Density of states near the Fermi level, work function and net spin moment per atom across films that contain nickel

This table lists 12 films that contain nickel. For each one it gives the density of states near the Fermi level, work function and net spin moment per atom. All values were calculated with LDA in Quantum ESPRESSO. We didn't relax the structures in this step. They'd been relaxed with PBEsol before.

| crystal | crystal structure | film | DOS within 0.2 eV of the Fermi level (states/eV per atom) | work function (eV) | net moment per atom (μB) |
|---|---|---|---|---|---|
| FeNi(110) | P4/mmm | 10.5 Å | 0.9 | 5.0 | 1.66 |
| FeCoNi(0001) | – | 12 Å, Fe at the surface | 1.4 | 5.5 | 1.54 |
| FeNiPd(010) | Imm2 | 5.3 Å | 1.2 | 4.9 | 1.37 |
| Co2Ni(0001) | CdI2 type | 18.0 Å | 1.1 | 5.5 | 1.31 |
| FeNi4(100) | – | 7 Å, Ni at the surface | 1.4 | 5.2 | 1.06 |
| CoNi2(0001) | CdI2 type | 12.0 Å | 1.3 | 5.3 | 1.02 |
| FeNi3Pt(100) | – | 7 Å, Pt at the surface | 1.4 | 5.6 | 0.97 |
| CoNiPt(0001) | – | 12 Å, Pt at the surface | 1.1 | 5.6 | 0.87 |
| CoNiCu(0001) | – | 12 Å, Cu at the surface | 1.0 | 5.3 | 0.75 |
| AlCo2Ni(100) | I4/mmm | 7.0 Å | 1.3 | 4.9 | 0.73 |
| Ni3Cu2Pt(11-20) | – | 7 Å, Pt at the surface | 1.4 | 5.4 | 0.33 |
| NiCu(11-20) | – | 7 Å, Cu at the surface | 1.1 | 4.8 | 0.20 |

Sort by the net spin moment per atom and look at the work function. It jumps around. No clear relation. For the net spin moment per atom, the two ends are FeNi(110) at 1.66 μB and NiCu(11-20) at 0.20 μB.